In the following table, 11 films with (001) faces are compared by their surface energy and work function, as calculated with PBEsol in GPAW.

\begin{tabular}{lrrrr}
\hline
crystal & crystal structure & film & surface energy (J/m²) & work function (eV) \\
\hline
NiS(001) & rock salt & 11.6 Å & 0.5 & 5.252 \\
YBi(001) & rock salt & 15.6 Å & 0.6 & 4.107 \\
YSb(001) & rock salt & 6.1 Å & 0.6 & 3.993 \\
LuS(001) & rock salt & 15.9 Å & 0.7 & 2.512 \\
Al2Cu(001) & P2/m & 13.2 Å & 1.1 & 4.197 \\
CoSbS(001) & Pbca & 17.3 Å & 1.1 & 4.476 \\
Au(001) & fcc & 12.2 Å & 1.2 & 5.200 \\
Ti2Zn(001) & I4/mmm & 5.4 Å & 2.7 & 4.105 \\
Ta(001) & bcc & 13.1 Å & 2.8 & 3.926 \\
OsSi(001) & P2\_13 & 11.9 Å & 3.0 & 4.955 \\
VNi2(001) & Immm & 15.0 Å & 3.1 & 5.002 \\
\hline
\end{tabular}

Among these crystals, NiS(001) shows the largest work function (5.252 eV), while LuS(001) shows the smallest (2.512 eV). For the crystals listed, the work function varies without any clear dependence on the surface energy.